For 8 crystals of three elements I ran rSCAN calculations in Quantum ESPRESSO. The table shows the resulting Fermi velocities. Before these calculations, the geometries had already been relaxed with PBE. The mean atomic mass in the table is taken from the formula and is not a calculation result.

```
crystal            mean atomic mass (u)  mean Fermi velocity (×10⁵ m/s)
MnFePt2 (Pmmm)                      125                            5.63
TaAgRu2 (Heusler)                   123                            2.86
LaAuO2 (P-6m2)                       92                            3.18
TiAgRu2 (Heusler)                    89                            3.07
TaNbN2 (P3m1)                        75                            3.17
HfCuN2 (P3m1)                        68                            2.60
MnFeNi2 (Pmmm)                       57                            4.68
NbRuN2 (P3m1)                        55                            5.30
```

I can't see any clear relation between the mean atomic mass and the Fermi velocity in this table.